The table below lists the lattice parameter c and phonon-limited resistivity at 300 K of 8 crystals of space group P4/nmm that contain carbon, all calculated with PBEsol in the unnamed plane-wave code.

```
crystal  c (Å)  resistivity from phonons at 300 K (μΩ cm)
HfNbC2    9.03                                      34.66
ZrNbC2    9.09                                      32.49
NbWC      7.62                                      24.59
ZrTaC2    9.09                                      22.17
HfTiC2    8.89                                      20.36
TiNbC2    8.74                                      19.76
ZrHfC2    9.28                                      16.36
Ti2CN     8.52                                      15.27
```

- Of the crystals in the table, HfNbC2 has the highest phonon-limited resistivity at 300 K (34.66 μΩ cm) and Ti2CN has the lowest phonon-limited resistivity at 300 K (15.27 μΩ cm).
- The lattice parameter c and the phonon-limited resistivity at 300 K do not appear to be related in any obvious way here.
- The 4 crystals that contain niobium have a mean phonon-limited resistivity at 300 K of 27.88 μΩ cm, whereas the others have a mean of 18.54 μΩ cm.
- With nearly equal lattice parameter c, 9.03 Å for HfNbC2 and 9.09 Å for ZrTaC2, the two crystals still have a clearly different phonon-limited resistivity at 300 K, 34.66 μΩ cm and 22.17 μΩ cm.
- Along TiNbC2 19.76 μΩ cm, ZrNbC2 32.49 μΩ cm, HfNbC2 34.66 μΩ cm the phonon-limited resistivity at 300 K grows with each step down the group.